## Crystals that contain hafnium and their densities of states near the Fermi level

The table holds calculated densities of states near the Fermi level. It covers 12 crystals that contain hafnium. The calculations used WC in Quantum ESPRESSO 7.5. The crystal structures were relaxed beforehand with a different method, r2SCAN. The mass column needs no calculation. The formula fixes it.

```
crystal    structure  DOS within 0.2 eV of the Fermi level (states/eV per atom)  mean atomic mass (u)
HfGaNi         P-62m                                                      0.316                   102
HfTaV2Ge2       P4mm                                                      0.411                   101
Hf2TaC3       I4/mmm                                                      0.218                    96
ZrHf2CN          R3m                                                      0.739                    95
ZrHf2TaN4       P3m1                                                      0.344                    86
HfNbWC3         P3m1                                                      0.352                    82
ZrHf2C3       I4/mmm                                                      0.141                    81
Hf2TiC3       I4/mmm                                                      0.141                    73
ZrHf2VN4        P3m1                                                      0.497                    69
Zr4HfN5         I4/m                                                      0.346                    61
HfTaGeO6        Imm2                                                      0.093                    59
HfTi4N5         I4/m                                                      0.444                    44
```

The density of states near the Fermi level ranges from 0.093 states/eV per atom for HfTaGeO6 to 0.739 states/eV per atom for ZrHf2CN. In this table the density of states near the Fermi level and the mean atomic mass show no clear relation. ZrHf2TaN4 and Zr4HfN5 have nearly the same density of states near the Fermi level: 0.344 states/eV per atom and 0.346 states/eV per atom. Their mean atomic mass differs clearly: 86 u and 61 u. Of the crystals listed, 5 contain nitrogen. Mean density of states near the Fermi level: 0.474 states/eV per atom. Mean for the remainder: 0.239 states/eV per atom.